We calculated the band gaps of 9 crystals of four elements with HSE06@PBE, using GPAW 26.7.0. The table collects the results. The crystal structures were relaxed beforehand with PBEsol, a different method from the one used here. Mean atomic mass comes straight from the formula, not from the calculations.

| crystal | mean atomic mass (u) | band gap (eV) |
|---|---|---|
| Mg4SiSnO8 (F-43m) | 26.57 | 5.0 |
| Al2GaInN4 (I-42m) | 36.82 | 3.1 |
| Ba2LiGaO4 (P4/mmm) | 51.91 | 3.1 |
| KTlPb2I6 (P4/mmm) | 141.93 | 1.8 |
| LiBeAgS2 (I-4m2) | 37.59 | 2.7 |
| Zr2SiGeO8 (Pmm2) | 34.26 | 3.2 |
| KLiSnN2 (P-4m2) | 38.55 | 1.5 |
| KAl2TlF8 (Cmmm) | 37.45 | 6.3 |
| AlGaB2O6 (R32) | 21.43 | 6.6 |

The band gap ranges from 1.5 eV for KLiSnN2 up to 6.6 eV for AlGaB2O6. Crystals with a higher mean atomic mass mostly have a smaller band gap. Compare KAl2TlF8 and Zr2SiGeO8. The mean atomic mass of KAl2TlF8 is higher, 37.45 u against 34.26 u, but its band gap is larger: 6.3 eV against 3.2 eV. If we group by whether the crystals contain aluminium, the 3 that do average 5.3 eV in band gap, and the others 2.9 eV.